# Elastic constant C12 and lattice parameter a of crystals of space group P3m1 that contain arsenic from calculation

Calculations with MACE-MPA-0 in MACE supply the elastic constant C12 and lattice parameter a of the 14 crystals of space group P3m1 that contain arsenic gathered in the following table. As for the mean atomic mass, it follows from the formula and involves no calculation.

```
crystal     C12 (GPa)  a (Å)  mean atomic mass (u)
MgSiAs2            38  4.133                 50.56
Al2InAsP2          56  4.041                 50.94
AlGa2As2N          55  3.692                 55.05
Al3SbAs2           45  4.139                 58.76
GaAlAs2            59  4.052                 61.64
SrZn2AsP           35  4.195                 64.86
CaZn2SbAs          33  4.355                 73.50
HgSiAsN            66  3.764                 79.40
CoCuSbAs           86  3.881                 79.79
AlGa3Sb3As         38  4.317                 84.54
In4SbAsN2          41  3.986                 85.50
Ga6Sb5As           32  4.339                 91.84
GaIn2Sb2As         32  4.482                102.97
BaInAuAs2          34  4.529                119.79
```

- A larger lattice parameter a is, for the most part, accompanied by a lower elastic constant C12.
- For BaInAuAs2, the lattice parameter a of 4.529 Å exceeds the 4.339 Å of Ga6Sb5As, yet its elastic constant C12 is higher, 34 GPa against 32 GPa, contrary to the trend.
- In the comparison of GaAlAs2 with AlGa2As2N, the tendency is also broken. Here GaAlAs2 shows the larger lattice parameter a, 4.052 Å as opposed to 3.692 Å, but an elastic constant C12 of 59 GPa that is higher than the 55 GPa of AlGa2As2N.